We take 9 crystals that contain hafnium and compare their formation energy, refractive index, band gap and mean nearest-neighbour distance, calculated with PBE using VASP.

| crystal | formation energy (eV/atom) | long-wavelength refractive index | band gap (eV) | mean nearest-neighbour distance (Å) |
|---|---|---|---|---|
| Hf2SN2 (P-3m1) | −1.7588 | 2.9 | 0.888 | 2.257 |
| HfTeO4 (Cmmm) | −2.1550 | 2.6 | 1.383 | 2.116 |
| HfTiO4 (Cmmm) | −3.2628 | 2.5 | 2.059 | 2.002 |
| Ba2HfTiO6 (P4mm) | −3.2364 | 2.3 | 2.387 | 2.159 |
| HfTiPb2O6 (R3m) | −2.4441 | 2.6 | 2.612 | 2.073 |
| Hf3TiO8 (P-43m) | −3.3957 | 2.3 | 3.364 | 2.004 |
| BaSrZrHfO6 (Pmmm) | −3.3431 | 2.1 | 3.401 | 2.258 |
| Hf3SnO8 (P-43m) | −3.0147 | 2.3 | 3.813 | 2.073 |
| ZrHfO4 (Pban) | −3.4678 | 2.3 | 4.280 | 2.062 |

Band gap and refractive index roughly move against each other: where the band gap is larger, the refractive index is mostly lower. Take ZrHfO4 and BaSrZrHfO6: the band gap is larger for ZrHfO4 (4.280 eV against 3.401 eV), but the refractive index is higher (2.3 against 2.1). The band gap spans from Hf2SN2, at 0.888 eV, to ZrHfO4, at 4.280 eV.